For 7 crystals of four elements we calculated Debye temperature, elastic constant C44 and elastic constant C12 with MACE-MPA-0+D3(BJ), using MACE, and collected the results in the table.

\begin{tabular}{lrrr}
\hline
crystal & elastic Debye temperature (K) & C44 (GPa) & C12 (GPa) \\
\hline
Sr3ZrTi2O9 (P-3m1) & 625 & 108.8 & 104 \\
Y2AlIn2N5 (R-3m) & 513 & 91.1 & 138 \\
HfCd2GeO6 (R3) & 468 & 82.9 & 144 \\
Sr2ScNbO6 (Fm-3m) & 587 & 78.0 & 78 \\
YNbSi2O8 (I-4m2) & 624 & 73.8 & 67 \\
HfTiPb2O6 (Fm-3m) & 392 & 57.6 & 113 \\
CuSiBiS (R3m) & 218 & 15.8 & 51 \\
\hline
\end{tabular}

The Debye temperature ranges from 218 K for CuSiBiS up to 625 K for Sr3ZrTi2O9. There is a tendency for the elastic constant C44 to be higher in crystals whose Debye temperature is higher. YNbSi2O8 and Y2AlIn2N5 go against this. The Debye temperature is 624 K for YNbSi2O8 and 513 K for Y2AlIn2N5, while the elastic constant C44 is 73.8 GPa for YNbSi2O8 and 91.1 GPa for Y2AlIn2N5, so YNbSi2O8 has the lower elastic constant C44 despite its higher Debye temperature.

Whether all of these crystals can be made is not something these calculations tell us, and some are known only on paper.